# Comparison of sheets that contain tellurium by energy above the bulk, layer spacing and mean nearest-neighbour distance

We calculated the energy above the bulk, layer spacing and mean nearest-neighbour distance of 7 sheets that contain tellurium with PET-OMat-S+D3(BJ) in UPET 0.3.1 and list the results below.

```
crystal          form  energy above the bulk (J/m²)  layer spacing (Å)  mean nearest-neighbour distance (Å)
GeSnBi4Te8   2 layers                         0.503            13.9125                               3.0139
GeSnSb4Te8   2 layers                         0.496            13.6317                               2.9733
MnBi2Te4     2 layers                         0.410            13.4515                               2.9758
BiSb5Te9     2 layers                         0.394            10.1199                               3.0240
BiSbTe3      3 layers                         0.401            10.1177                               3.0564
BiSb3Te3Se3  2 layers                         0.395             9.8091                               2.9194
GaInTe2      2 layers                         0.316             8.4971                               2.6990
```

GeSnBi4Te8 has the highest energy above the bulk in the table, at 0.503 J/m², and GaInTe2 the lowest, at 0.316 J/m². Crystals with a larger layer spacing tend to have a higher energy above the bulk as well. BiSb5Te9 is an exception: its layer spacing is larger than that of BiSbTe3 (10.1199 Å against 10.1177 Å), yet its energy above the bulk is lower (0.394 J/m² against 0.401 J/m²).